The table below lists the ionisation energy, electron affinity and band gap of 13 films that contain sulfur, all calculated with rev-vdW-DF2 in CP2K. The crystal structures used here had been relaxed beforehand with PBEsol.

| crystal | crystal structure | film | ionisation energy (eV) | electron affinity (eV) | band gap (eV) |
|---|---|---|---|---|---|
| HfSnS4(110) | Imma | 5.1 Å | 6.11 | 5.070 | 1.04 |
| TaInSe2S2(001) | P2_1/c | 6.3 Å | 5.82 | 4.979 | 0.84 |
| Ga2SeS2(010) | Cc | 13.1 Å | 6.10 | 4.782 | 1.31 |
| PdSeS(010) | Pca2_1 | 5.9 Å | 5.39 | 4.543 | 0.85 |
| Cd2SeS(11-20) | R3m | 8.4 Å | 5.96 | 4.464 | 1.50 |
| GeS2(110) | I-42d | 7.9 Å | 6.33 | 4.454 | 1.88 |
| GaInS2(100) | Pmn2_1 | 3.8 Å | 5.63 | 4.442 | 1.19 |
| Zn3Hg2S5(11-20) | R3m | 5.9 Å | 6.11 | 4.330 | 1.78 |
| ZnCd2SeS2(100) | I-4m2 | 4.1 Å | 5.73 | 3.804 | 1.93 |
| Zn3CdHgS5(11-20) | R3m | 3.9 Å | 5.97 | 3.793 | 2.17 |
| Pb3SeS2(11-20) | P-3m1 | 4.2 Å | 4.75 | 3.183 | 1.57 |
| BaS2(010) | C2/c | 9.4 Å | 4.58 | 2.878 | 1.70 |
| CsCSN(100) | Pnma | 11.9 Å | 5.45 | 1.615 | 3.83 |

Crystals with a larger electron affinity tend to have a smaller band gap. Contrary to this tendency, GeS2(110) has a larger electron affinity than Pb3SeS2(11-20) (4.454 eV against 3.183 eV), while its band gap is larger (1.88 eV against 1.57 eV). The band gap ranges from 0.84 eV for TaInSe2S2(001) up to 3.83 eV for CsCSN(100).